**Crystals of space group Cmcm: calculated density of states near the Fermi level and net spin moment per atom**

The density of states near the Fermi level and net spin moment per atom of 6 crystals of space group Cmcm have been calculated with PBE, using SIESTA. The results are collected in the following table. The structures used here had been relaxed beforehand with PBEsol. The mean atomic mass is included for reference and follows from the formula rather than from the calculations.

| crystal | mean atomic mass (u) | DOS within 0.2 eV of the Fermi level (states/eV per atom) | net moment per atom (μB) |
|---|---|---|---|
| CsCuBrCl2 | 69.5 | 1.1 | 0.00 |
| Co | 58.9 | 1.0 | 1.63 |
| Mn3Ga | 58.6 | 0.9 | 0.00 |
| CoCu3 | 62.4 | 0.7 | 0.40 |
| CaIrO3 | 56.1 | 0.7 | 0.00 |
| TiFeO3 | 30.3 | 0.4 | 0.80 |

In this set, the net spin moment per atom and the density of states near the Fermi level appear to be unrelated.